**Young's modulus and bulk modulus computed for crystals of space group Fmmm**

We calculated the Young's modulus and bulk modulus of 10 crystals of space group Fmmm with PBEsol, using VASP. The results are listed below.

```json
[
  {"crystal": "Cs2Pd3S4", "Young's modulus (GPa)": 25.8, "bulk modulus (GPa)": 23.3},
  {"crystal": "Cs2AgAuO2", "Young's modulus (GPa)": 25.5, "bulk modulus (GPa)": 25.6},
  {"crystal": "BaAl4", "Young's modulus (GPa)": 80.9, "bulk modulus (GPa)": 55.4},
  {"crystal": "SrPd2As2", "Young's modulus (GPa)": 99.5, "bulk modulus (GPa)": 92.9},
  {"crystal": "CaCu2Si2", "Young's modulus (GPa)": 148.6, "bulk modulus (GPa)": 102.5},
  {"crystal": "ScCoSn", "Young's modulus (GPa)": 63.9, "bulk modulus (GPa)": 111.2},
  {"crystal": "LaCu2Si2", "Young's modulus (GPa)": 186.0, "bulk modulus (GPa)": 118.8},
  {"crystal": "CaPd2P2", "Young's modulus (GPa)": 140.1, "bulk modulus (GPa)": 127.6},
  {"crystal": "Cr2Pd3Pt3", "Young's modulus (GPa)": 268.3, "bulk modulus (GPa)": 231.4},
  {"crystal": "TaW2", "Young's modulus (GPa)": 312.0, "bulk modulus (GPa)": 284.2}
]
```

- There is a tendency for the bulk modulus to be higher when the Young's modulus is higher.
- SrPd2As2 and ScCoSn run counter to this tendency. The Young's modulus of SrPd2As2 (99.5 GPa) exceeds that of ScCoSn (63.9 GPa), whereas the bulk modulus of SrPd2As2 (92.9 GPa) is lower than that of ScCoSn (111.2 GPa).
- TaW2 has the highest Young's modulus in the table, 312.0 GPa, and Cs2AgAuO2 has the lowest Young's modulus, 25.5 GPa.